For this numerical experiment the gap between filled and empty levels and maximum atomic spin moment of 6 point defects in crystals that contain lithium were calculated with RPBE, using SIESTA 5.4.2, and the results are collected in the following table. The structures used here were not relaxed in the present calculations but had previously been relaxed with PBEsol.

```
crystal,crystal structure,defect,gap between filled and empty levels (eV),max. spin moment of an atom (μB)
Li2TaNbO6,R3,"Hf-doped, cell of 40 atoms",0.00,0.1
Na2LiN3O6,Imm2,"Na vacancy, cell of 23 atoms",0.23,0.3
Li5TiP3,C2/c,"V-doped, cell of 36 atoms",0.05,0.6
KLi4NbO5,P-1,"W-doped, cell of 44 atoms",0.16,0.7
NaLiNb2O6,R3,"Cl-doped, cell of 40 atoms",0.51,0.4
Li2AlGaO4,C222_1,25% Ti,0.00,0.7
```

Comparing the gap between filled and empty levels with the maximum atomic spin moment, we find no consistent pattern in these data.